Computed formation energy and density of states near the Fermi level of crystals that contain tin

We compute the formation energy and density of states near the Fermi level of 12 crystals that contain tin with optB88-vdW, using VASP, and collect the results in the table. The mean atomic mass does not come from the calculations but follows from the formula.

| crystal | mean atomic mass (u) | formation energy (eV/atom) | DOS within 0.2 eV of the Fermi level (states/eV per atom) |
|---|---|---|---|
| Ge3Sn (P-4m2) | 84.15 | 0.03 | 0.081 |
| Si2SnC (Pmm2) | 46.72 | 0.46 | 0.267 |
| NbSnS4 (P-6m2) | 56.64 | −0.71 | 0.672 |
| LiPt2Sn (Heusler) | 128.95 | −0.60 | 0.454 |
| AgAuPd2Sn (P3m1) | 127.28 | −0.18 | 0.439 |
| Ge2Sn5C3 (P3m1) | 77.48 | 0.62 | 0.245 |
| ZnSnB4 (Pmmm) | 37.89 | 0.50 | 0.253 |
| LiPd2Sn (Heusler) | 84.62 | −0.65 | 0.408 |
| TiSnS4 (P-6m2) | 49.14 | −0.78 | 0.527 |
| LiIr2Sn (Heusler) | 127.52 | −0.30 | 0.275 |
| LiSnBi (half-Heusler) | 111.54 | −0.11 | 0.347 |
| NiCu2Sn (Heusler) | 76.12 | 0.06 | 0.442 |

Crystals with a higher formation energy mostly have a lower density of states near the Fermi level. An exception is NiCu2Sn, whose formation energy of 0.06 eV/atom is higher than that of LiIr2Sn (−0.30 eV/atom), while its density of states near the Fermi level, 0.442 states/eV per atom, is higher than that of LiIr2Sn, 0.275 states/eV per atom.